Computed maximum atomic spin moment, volume per atom, lattice parameter c and formation energy across crystals of space group P-3c1

This section collects maximum atomic spin moment, volume per atom, lattice parameter c and formation energy for 17 crystals of space group P-3c1. The values are results of PBE+U calculations carried out with VASP.

```
crystal      max. spin moment of an atom (μB)  volume per atom (Å³)  c (Å)  formation energy (eV/atom)
Fe4W2O9                                  4.23                 11.26  14.41                      -1.606
Mn2Ni2W2O9                               4.60                 11.50  14.37                      -1.763
Nb2Fe2Cu2O9                              4.22                 11.40  14.42                      -2.017
V2Mn2Fe2O9                               4.56                 10.91  14.13                      -2.093
CsFeW2O8                                 4.38                 20.54  16.80                      -2.098
Nb2Co4O9                                 2.70                 11.21  14.27                      -2.115
V2Mn4O9                                  4.56                 11.20  14.04                      -2.200
Nb2Zn2Ni2O9                              1.79                 11.26  14.26                      -2.211
Nb2Mn2Cd2O9                              4.61                 12.89  14.54                      -2.344
Ta2Zn2Ni2O9                              1.79                 11.15  14.23                      -2.353
Nb2V2Co2O9                               2.64                 11.36  14.38                      -2.364
Nb2V2Zn2O9                               2.58                 11.84  14.50                      -2.479
Ta2Mn2Cd2O9                              4.63                 12.84  14.53                      -2.486
Ta2Mn4O9                                 4.61                 12.14  14.52                      -2.684
CaFe2Si2O8                               4.26                 14.09  15.18                      -2.710
Mg4V2O9                                  0.00                 10.29  13.79                      -2.765
CaV2Si2O8                                1.88                 14.35  15.36                      -2.977
```

The largest lattice parameter c in the table belongs to CsFeW2O8, at 16.80 Å, and the smallest to Mg4V2O9, at 13.79 Å. The volume per atom and the lattice parameter c tend to rise together: a larger volume per atom usually comes with a larger lattice parameter c. An exception is found in Mn2Ni2W2O9 and Fe4W2O9. The volume per atom is 11.50 Å³ for Mn2Ni2W2O9 and 11.26 Å³ for Fe4W2O9, so Mn2Ni2W2O9 has the larger volume per atom, while its lattice parameter c, 14.37 Å, is smaller than that of Fe4W2O9, 14.41 Å. The mean lattice parameter c is 14.44 Å for the crystals outside the group of 3 that contain tungsten, and 15.19 Å within that group.